This memo reports the ionisation energy, surface energy and mean nearest-neighbour distance of 17 films with (010) faces. All values were calculated with PBEsol using VASP.

\begin{tabular}{lrrrrr}
\hline
crystal & crystal structure & film & ionisation energy (eV) & surface energy (J/m²) & mean nearest-neighbour distance (Å) \\
\hline
NbGaO4(010) & Cmmm & 10.0 Å & 7.248 & 0.355 & 1.95 \\
Ga2InSb2P(010) & Imm2 & 4.3 Å & 4.501 & 0.491 & 2.52 \\
Bi2Sb2Te5Se(010) & Cm & 6.4 Å & 4.611 & 0.438 & 2.86 \\
SrCaSi(010) & Pnma & 7.3 Å & 3.043 & 0.838 & 2.95 \\
Ga4InP5(010) & Cm & 3.9 Å & 5.533 & 0.652 & 2.31 \\
Al3AsPN(010) & Imm2 & 3.7 Å & 4.999 & 0.747 & 2.09 \\
Ag2SO4(010) & Fddd & 5.7 Å & 6.309 & 0.233 & 1.71 \\
ScAl3N4(010) & Cm & 8.0 Å & 4.965 & 1.879 & 1.87 \\
Zn2SO(010) & Cm & 15.6 Å & 6.108 & 0.520 & 2.04 \\
Mg3ZnCd2Te6(010) & Cm & 13.6 Å & 5.523 & 0.322 & 2.71 \\
LiInSe2(010) & Pna2\_1 & 8.4 Å & 6.037 & 0.401 & 2.51 \\
AlIn2SbAs2(010) & Imm2 & 8.6 Å & 4.698 & 0.570 & 2.59 \\
Al2Ga3AsP4(010) & Cm & 5.8 Å & 5.441 & 0.933 & 2.35 \\
CuAgS(010) & Cmcm & 6.7 Å & 4.943 & 0.391 & 2.24 \\
NaBiS2(010) & Fdd2 & 5.8 Å & 4.972 & 0.293 & 2.61 \\
MgZn2CdO4(010) & Amm2 & 7.9 Å & 5.588 & 2.437 & 1.91 \\
GaIn2P3(010) & Imm2 & 6.1 Å & 5.035 & 0.791 & 2.44 \\
\hline
\end{tabular}

At 2.437 J/m², the surface energy of MgZn2CdO4(010) is the highest in this set. That of Ag2SO4(010), at 0.233 J/m², is the lowest. No clear relation between ionisation energy and surface energy is apparent in this table.